# Worked example: maximum atomic spin moment, distance to the site's neighbours and density of states near the Fermi level of copper-doped crystals that contain iron

The table below lists the maximum atomic spin moment, distance to the site's neighbours and density of states near the Fermi level of 9 copper-doped crystals that contain iron, all calculated with PBE in VASP 6.6.1.

```
crystal    crystal structure                      defect  max. spin moment of an atom (μB)  mean distance to neighbours (Å)  DOS within 0.4 eV of the Fermi level (states/eV per atom)
FeNi3             Cu3Au type  Cu-doped, cell of 32 atoms                               2.9                           2.5219                                                      0.881
Fe7Ni                  Im-3m  Cu-doped, cell of 32 atoms                               2.6                           2.4771                                                      0.943
Mg3FeB8                 Cmmm  Cu-doped, cell of 24 atoms                               1.6                           2.4292                                                      0.337
Sr2MnFeO6              Fm-3m  Cu-doped, cell of 40 atoms                               2.8                           2.0105                                                      0.371
Fe                       bcc  Cu-doped, cell of 32 atoms                               2.2                           2.4749                                                      0.956
Fe6NiPt                Fm-3m  Cu-doped, cell of 32 atoms                               2.6                           2.6100                                                      1.100
Li3FeN2                 Ibam  Cu-doped, cell of 24 atoms                               1.0                           2.2759                                                      0.378
Fe3Co2Ni               P-3m1  Cu-doped, cell of 36 atoms                               2.8                           2.4799                                                      0.970
FeNiB                   Amm2  Cu-doped, cell of 24 atoms                               2.1                           2.4961                                                      0.799
```

Crystals with a larger distance to the site's neighbours mostly have a higher density of states near the Fermi level as well, although this is a tendency rather than a strict rule. The tendency does not hold for Cu-doped FeNiB and Cu-doped Fe. The distance to the site's neighbours of Cu-doped FeNiB is larger, 2.4961 Å against 2.4749 Å, but its density of states near the Fermi level, 0.799 states/eV per atom, is lower than that of Cu-doped Fe, 0.956 states/eV per atom. No crystal in the table exceeds Cu-doped Fe6NiPt in distance to the site's neighbours (2.6100 Å), and none falls below Cu-doped Sr2MnFeO6 (2.0105 Å).